# Band gaps, computed for crystals that contain oxygen

Below you'll find the band gaps of 19 crystals that contain oxygen. Everything was calculated in VASP at the mBJ level. The atomic positions and cells were relaxed with r2SCAN first. The mean atomic mass is fixed by the formula alone and isn't an output of the calculations.

| crystal | band gap (eV) | mean atomic mass (u) |
|---|---|---|
| LaLu5ScAlO12 (Cm) | 5.354 | 63.88 |
| KLaHf2O6 (Pmm2) | 3.755 | 63.10 |
| MgHgO2 (Pmmn) | 0.424 | 64.22 |
| TaAlPb2O6 (Pmm2) | 2.403 | 71.83 |
| BaTiAl2O6 (R32) | 2.136 | 33.52 |
| Cs3TaO8 (I-42m) | 5.273 | 58.97 |
| PbZrO3 (Pnma) | 3.601 | 69.28 |
| V2WMoO10 (P-4) | 2.102 | 38.69 |
| TiSi2GeO8 (P-1) | 3.131 | 25.39 |
| BaHf2SnO6 (Pmm2) | 3.962 | 70.90 |
| CaHf2PbO6 (Amm2) | 4.428 | 70.03 |
| Yb2Ti2O7 (Fd-3m) | 3.798 | 50.35 |
| BaZrHfPbO6 (Pmmm) | 4.484 | 71.02 |
| La2LuAlO6 (R3) | 4.389 | 57.58 |
| CaZrO3 (Cmcm) | 4.641 | 35.86 |
| BaCaHf2O6 (Amm2) | 5.200 | 63.04 |
| Mg2ScNbO6 (P4/mmm) | 2.490 | 28.25 |
| Zn3SO2 (Cmc2_1) | 3.082 | 43.37 |
| Cu2PbO2 (C2/c) | 0.564 | 73.26 |

The largest band gap in the table belongs to LaLu5ScAlO12, at 5.354 eV, and the smallest to MgHgO2, at 0.424 eV. As far as this table goes, mean atomic mass and band gap look unrelated. If you only looked at mean atomic mass, you'd call LaLu5ScAlO12 (63.88 u) and MgHgO2 (64.22 u) alike. Their band gap of 5.354 eV and 0.424 eV says otherwise.